Calculated effective hole mass and effective electron mass of crystals of space group R3m

For 13 crystals of space group R3m I computed effective hole mass and effective electron mass at the r2SCAN level in VASP. The table gives the values. I took the crystal structures from a previous relaxation with PBE. I did not calculate the mean atomic mass. It is taken from the formula of each crystal.

```json
[
  {"crystal": "MgTiO3", "mean atomic mass (u)": 24, "hole mass (mₑ)": 1.488, "electron mass (mₑ)": 0.472},
  {"crystal": "BaSnO2", "mean atomic mass (u)": 72, "hole mass (mₑ)": 1.101, "electron mass (mₑ)": 1.079},
  {"crystal": "Ti2Si3C5", "mean atomic mass (u)": 24, "hole mass (mₑ)": 0.600, "electron mass (mₑ)": 0.825},
  {"crystal": "SiC", "mean atomic mass (u)": 20, "hole mass (mₑ)": 0.588, "electron mass (mₑ)": 0.460},
  {"crystal": "Hf2Si3C5", "mean atomic mass (u)": 50, "hole mass (mₑ)": 0.493, "electron mass (mₑ)": 0.781},
  {"crystal": "Ga4InN5", "mean atomic mass (u)": 46, "hole mass (mₑ)": 0.439, "electron mass (mₑ)": 0.117},
  {"crystal": "YSc2InN4", "mean atomic mass (u)": 44, "hole mass (mₑ)": 0.433, "electron mass (mₑ)": 0.442},
  {"crystal": "Al8AsP7", "mean atomic mass (u)": 32, "hole mass (mₑ)": 0.427, "electron mass (mₑ)": 0.329},
  {"crystal": "Mg3PbTe2Se2", "mean atomic mass (u)": 87, "hole mass (mₑ)": 0.421, "electron mass (mₑ)": 0.258},
  {"crystal": "Zr2Si3C5", "mean atomic mass (u)": 33, "hole mass (mₑ)": 0.239, "electron mass (mₑ)": 0.520},
  {"crystal": "Ga5As2P3", "mean atomic mass (u)": 59, "hole mass (mₑ)": 0.187, "electron mass (mₑ)": 0.093},
  {"crystal": "Ge3PbSe3S", "mean atomic mass (u)": 87, "hole mass (mₑ)": 0.180, "electron mass (mₑ)": 0.295},
  {"crystal": "Al6GaSb7", "mean atomic mass (u)": 77, "hole mass (mₑ)": 0.166, "electron mass (mₑ)": 0.094}
]
```

On the whole, a larger effective electron mass goes with a larger effective hole mass in this table. Zr2Si3C5 and Ga4InN5 are an exception. Zr2Si3C5 has the larger effective electron mass (0.520 mₑ against 0.117 mₑ). Yet its effective hole mass is smaller, at 0.239 mₑ against 0.439 mₑ.

Of all the crystals, MgTiO3 has the largest effective hole mass, at 1.488 mₑ, and Al6GaSb7 has the smallest, at 0.166 mₑ. Averaged over the 3 crystals that contain gallium, the effective hole mass is 0.264 mₑ, against 0.597 mₑ for the remaining ones. The series Ti2Si3C5 0.600 mₑ, Zr2Si3C5 0.239 mₑ, Hf2Si3C5 0.493 mₑ shows no steady trend of the effective hole mass down the group.